Maximum zone-centre phonon frequency without LO shift, formation energy and minimum optical phonon frequency of crystals that contain oxygen

SevenNet-0 calculations performed in SevenNet provide the maximum zone-centre phonon frequency without LO shift, formation energy and minimum optical phonon frequency of the 12 crystals that contain oxygen collected here. The mean atomic mass listed in the table is obtained from the formula and does not depend on the calculations.

```
crystal     structure  max. phonon at Γ, no LO shift (cm⁻¹)  formation energy (eV/atom)  mean atomic mass (u)  min. optical phonon at Γ (cm⁻¹)
Bi2O3            R-3c                                478.23                       -1.24                  93.2                            68.80
MgPdO2           Pmna                                561.64                       -1.49                  40.7                           103.40
MgZn4O5         I-4m2                                590.18                       -1.70                  36.6                            87.44
BeCu3O4         P-43m                                631.24                       -1.01                  33.0                            90.46
Li3SbO4        I4/mmm                                648.52                       -1.83                  25.8                          -132.07
GaAuO2           P3m1                                739.26                       -0.75                  74.7                          -101.63
ZrTi2Pb3O9       Cmmm                                784.33                       -2.35                  63.5                          -196.67
Ca2TaBiO6        Pmm2                                793.16                       -2.45                  56.6                          -146.62
Sr3Zr2HfO9       Cmmm                                795.88                       -3.28                  51.2                          -111.17
ZrHfPb2O6       Fm-3m                                806.25                       -2.50                  78.0                          -175.23
NaLaHfPbO6      F-43m                                837.80                       -2.32                  64.4                          -245.01
BaSrHfTiO6     P4/nmm                                842.29                       -3.27                  54.7                          -250.99
```

A higher maximum zone-centre phonon frequency without LO shift is, for most entries, accompanied by a lower formation energy. This does not apply to every pair. GaAuO2 has a higher maximum zone-centre phonon frequency without LO shift than MgPdO2 (739.26 cm⁻¹ and 561.64 cm⁻¹) and nevertheless a higher formation energy (-0.75 eV/atom and -1.49 eV/atom). Among these crystals, GaAuO2 has the highest formation energy (-0.75 eV/atom) and Sr3Zr2HfO9 the lowest formation energy (-3.28 eV/atom). The mean formation energy is -2.84 eV/atom for the 4 crystals that contain hafnium and -1.60 eV/atom for all other crystals in the table. Where the table gives a negative phonon frequency, the frequency is imaginary. The corresponding structure is therefore not stable in this form. Whether each of these crystals can actually be made is not established by such calculations. Some are known only on paper.